**A table of mean nearest-neighbour distance, density of states near the Fermi level, density and Fermi velocity for crystals that contain rhodium**

For 8 crystals that contain rhodium, the mean nearest-neighbour distance, density of states near the Fermi level, density and Fermi velocity were calculated with PBEsol using the unnamed code, and the results are collected in the following table.

| crystal | structure | mean nearest-neighbour distance (Å) | DOS within 0.2 eV of the Fermi level (states/eV per atom) | density (g/cm³) | mean Fermi velocity (×10⁵ m/s) |
|---|---|---|---|---|---|
| Al2CuRh | Heusler | 2.5715 | 0.350 | 7.0 | 8.52 |
| Al2RhIr | Heusler | 2.5821 | 0.331 | 10.9 | 4.44 |
| RhRu | P-3m1 | 2.6115 | 0.993 | 12.6 | 4.60 |
| TiAlRhIr | P4mm | 2.6233 | 0.790 | 11.0 | 3.06 |
| Rh3Mo | Cu3Au type | 2.6942 | 0.929 | 12.1 | 3.92 |
| Pd2Rh | CdI2 type | 2.6954 | 1.879 | 12.3 | 3.01 |
| TaRhRu2 | P4/mmm | 2.7138 | 0.949 | 14.1 | 4.72 |
| Ta3Rh | Cu3Au type | 2.8699 | 1.117 | 16.0 | 3.83 |

In most cases, a crystal with a higher density of states near the Fermi level also has a higher density. Pd2Rh and TaRhRu2 run against this tendency: the density of states near the Fermi level of Pd2Rh is higher (1.879 states/eV per atom against 0.949 states/eV per atom), yet its density is lower (12.3 g/cm³ against 14.1 g/cm³).